Mean nearest-neighbour distance, electron affinity and ionisation energy across films that contain nitrogen

For this table we took 17 films that contain nitrogen and ran PBEsol calculations in GPAW to get their mean nearest-neighbour distance, electron affinity and ionisation energy.

```
crystal,crystal structure,film,mean nearest-neighbour distance (Å),electron affinity (eV),ionisation energy (eV)
Ge2N2O(110),Cmc2_1,19.7 Å,1.7981,4.57,6.65
BN(10-10),wurtzite,11.0 Å,1.5087,2.71,6.48
Si2GeN4(010),P2_1/m,4.4 Å,1.7087,5.31,5.98
ZnGeN2(11-20),R3m,4.8 Å,1.8366,5.12,5.68
ZnSnN2(11-20),P3m1,3.4 Å,1.9264,4.64,5.50
AlB2N3(010),Cc,8.0 Å,1.5092,2.92,5.36
InN(110),zinc blende,7.0 Å,2.1006,4.71,5.36
TiSiN2O(010),Cc,5.8 Å,1.6949,3.33,5.29
In3AsN2(100),Imm2,5.6 Å,2.1885,4.45,5.03
AlN(001),rock salt,4.0 Å,2.0295,2.01,5.02
MgSnN2(11-20),R3m,5.1 Å,1.9920,4.80,4.96
MgGeN2(11-20),P3m1,8.0 Å,1.8673,4.17,4.95
Al3AsN2(11-20),P3m1,6.5 Å,1.9467,4.07,4.56
YIn2N3(010),Immm,4.8 Å,2.3081,3.60,4.11
ScAlN2(110),P4/mmm,6.4 Å,2.0661,2.35,3.64
Sc5AlN6(10-10),P31m,5.4 Å,2.0137,2.10,3.07
Ca3AsN(001),Pnma,6.7 Å,2.4088,1.60,2.19
```

Looking down the ionisation energy column, Ge2N2O(110) came out on top with 6.65 eV, while Ca3AsN(001) was at the other end with 2.19 eV. Crystals whose ionisation energy was higher usually had a mean nearest-neighbour distance that was smaller, with some exceptions. An exception we marked was InN(110). Its ionisation energy of 5.36 eV was higher than the 4.95 eV of MgGeN2(11-20), but its mean nearest-neighbour distance of 2.1006 Å came out larger than the 1.8673 Å of MgGeN2(11-20). Averaged over the 3 crystals that contain arsenic, the ionisation energy came to 3.93 eV, and over the rest to 5.15 eV.